### Calculated band gap and maximum atomic spin moment of crystals that contain lithium

Below are the band gap and maximum atomic spin moment for 6 crystals that contain lithium. I obtained every value from RPBE calculations run in GPAW. The crystal structures used here had already been relaxed with PBE before I ran these calculations. I expect these band gaps to be on the low side, since RPBE usually gives band gaps smaller than measured.

```
crystal      structure  band gap (eV)  max. spin moment of an atom (μB)
Li6MnCl8         Fm-3m            2.4                             4.351
Na4Li2MnCl8     I4/mmm            2.6                             4.370
NaLi5MnCl8        Immm            2.5                             4.357
Li2V3MnO8          R3m            0.3                             4.069
Na2Li4MnCl8     I4/mmm            2.5                             4.363
LiTi4TlO8        F-43m            0.0                             0.212
```

As far as I can see, the maximum atomic spin moment tends to follow the band gap: where the band gap is larger, the maximum atomic spin moment is usually larger too. Na4Li2MnCl8 comes out with the largest maximum atomic spin moment in the table, 4.370 μB, while the smallest maximum atomic spin moment, 0.212 μB, belongs to LiTi4TlO8. Among the crystals that contain sodium, 3 in all, the maximum atomic spin moment averages 4.363 μB, against 2.877 μB for the others.